Calculated formation energy, density and volume per atom across crystals that contain bismuth

Using LDA in SIESTA, we calculated the formation energy, density and volume per atom of 8 crystals that contain bismuth, and the results are listed below. Unlike the other columns, the mean atomic mass comes straight from the formula rather than from the calculations.

```
crystal       structure  formation energy (eV/atom)  density (g/cm³)  volume per atom (Å³)  mean atomic mass (u)
BiH3          ReO3 type                      0.3011             4.99                17.648                 53.00
NbBi             I4_1md                      0.2833            11.23                22.324                150.94
Ga4BiSb3          P-43m                     -0.0825             6.14                28.857                106.64
Ge2BiSb3Te8         R3m                     -0.1312             6.91                29.868                124.31
LiInBi8Te14        P2/m                     -0.2799             7.85                31.541                149.17
Nb2Bi2Te3Se5         Pm                     -0.3911             6.92                27.627                115.12
Ba2PbBi2         Cmc2_1                     -0.7866             7.79                38.339                179.96
CaMg2BiN         P4/mmm                     -0.9779             5.61                18.460                 62.34
```

On the whole, mean atomic mass and density go together here: where the mean atomic mass is higher, the density is usually higher too. Exceptions exist. For Ge2BiSb3Te8, the mean atomic mass is 124.31 u and the density 6.91 g/cm³, for Nb2Bi2Te3Se5 they are 115.12 u and 6.92 g/cm³, so the mean atomic mass of Ge2BiSb3Te8 is higher while its density is lower.